# Crystals that contain oxygen: computed band gap and mean nearest-neighbour distance

For 8 crystals that contain oxygen, the band gap and mean nearest-neighbour distance given here come from PBE calculations run in VASP 6.6.1.

| crystal | structure | band gap (eV) | mean nearest-neighbour distance (Å) |
|---|---|---|---|
| KBiO2 | P6_3/mmc | 0.000 | 2.449 |
| TlAuO2 | P6_3/mmc | 0.000 | 2.106 |
| Cu6PbO5 | I4mm | 0.000 | 2.048 |
| Ir3WO8 | P2/m | 0.000 | 1.982 |
| BaPbSO2 | P4/mmm | 0.000 | 2.486 |
| InAgIr4O8 | F-43m | 0.000 | 2.107 |
| HfPbO3 | Cmcm | 2.228 | 2.196 |
| BaZrAl2O6 | I-42m | 3.006 | 2.038 |

Knowing the band gap of a crystal here says little about its mean nearest-neighbour distance. The mean nearest-neighbour distance ranges from 1.982 Å for Ir3WO8 to 2.486 Å for BaPbSO2.

Not every crystal listed here has necessarily been made. Some are known only from calculations, which cannot show whether synthesis is possible.